### Computed mean nearest-neighbour distance and formation energy of selected crystals that contain ruthenium

Calculations with r2SCAN in the unnamed code were carried out for 10 crystals that contain ruthenium, and the resulting mean nearest-neighbour distance and formation energy are collected below.

```
crystal,structure,mean nearest-neighbour distance (Å),formation energy (eV/atom)
Ir3RuO8,Immm,1.953,-1.0151
V2Ru3Ge2,R3m,2.484,-0.4096
LaRuSi3,I4mm,2.522,-0.7328
Al6CoRh3Ru2,Pmmm,2.537,-0.9430
HfRuSi,P-62m,2.559,-0.9855
Co2RuMo,P4/mmm,2.570,0.1335
TiTaNb5Ru7,Amm2,2.647,-0.3566
Sc3HfRu8,R3m,2.718,-0.3810
NbAl2Ru,I-4m2,2.764,-0.4126
InRu2Pb3,Fmmm,2.827,0.3064
```

- For InRu2Pb3, a mean nearest-neighbour distance of 2.827 Å is obtained, the largest in the table. The smallest, 1.953 Å, is obtained for Ir3RuO8.
- Crystals with a larger mean nearest-neighbour distance tend to have a higher formation energy as well, though not without exceptions.
- One departure from this is found for HfRuSi compared with V2Ru3Ge2. The mean nearest-neighbour distance is larger for HfRuSi (2.559 Å against 2.484 Å), but the formation energy is lower (−0.9855 eV/atom against −0.4096 eV/atom).
- Nearly equal values of the mean nearest-neighbour distance are found for Al6CoRh3Ru2 and Co2RuMo (2.537 Å, 2.570 Å), but the formation energy is clearly different (−0.9430 eV/atom against 0.1335 eV/atom).